Here we look at 6 crystals that contain calcium. For each one, the static permittivity, density and refractive index were computed with PBEsol, using VASP, and the results are collected in the table.

```
crystal,structure,static relative permittivity,density (g/cm³),long-wavelength refractive index
CaTe,P6_3/mmc,8.4,3.606,2.3
Ca2BiI,P3m1,10.2,4.434,2.5
CaMg2S3,P-3m1,14.0,2.698,2.3
SrCa2N2,P-3m1,28.0,3.581,2.5
Ca2H3NO6,P-62m,10.7,2.808,1.8
CaHgF4,P4/nmm,9.3,6.346,1.7
```

There is a tendency here, though not a strict law. A higher density generally goes with a lower static permittivity. The trend breaks for Ca2BiI and CaTe: Ca2BiI has a higher density (4.434 g/cm³, against 3.606 g/cm³ for CaTe), but the static permittivity of Ca2BiI is higher, at 10.2 against 8.4. A close match in density does not mean a close match in static permittivity. With 3.606 g/cm³ and 3.581 g/cm³, CaTe and SrCa2N2 are nearly equal in density, yet their static permittivity is 8.4 and 28.0.